Crystals that contain titanium: formation energy and mean nearest-neighbour distance

We used UPET with PET-OMat-S to calculate the formation energy and mean nearest-neighbour distance of 8 crystals that contain titanium. The table shows the values.

```
crystal       structure  formation energy (eV/atom)  mean nearest-neighbour distance (Å)
Ti6AgAu           Fm-3m                      −0.091                               2.8843
ZrTi3CrN5          I4mm                      −1.478                               2.0813
Ti3V3C2N4          C2/m                      −1.182                               2.0402
Ti3CN2            P-3m1                      −1.504                               2.1300
TiNbAl3IrRu4       Amm2                      −0.701                               2.5858
TiNb2VSe8          C2/m                      −0.726                               2.5477
HfTi2VSi4          Pmm2                      −0.446                               2.5799
TiVSiGe            Pmmm                      −0.349                               2.5421
```

The formation energy ranges from −1.504 eV/atom for Ti3CN2 to −0.091 eV/atom for Ti6AgAu. Crystals with a higher formation energy mostly have a larger mean nearest-neighbour distance as well. An exception is Ti3V3C2N4. Its formation energy is higher than that of Ti3CN2 (−1.182 eV/atom against −1.504 eV/atom), but its mean nearest-neighbour distance is smaller: 2.0402 Å against 2.1300 Å. Crystals that contain nitrogen (3 of them) have a mean formation energy of −1.388 eV/atom, compared with −0.463 eV/atom for the others.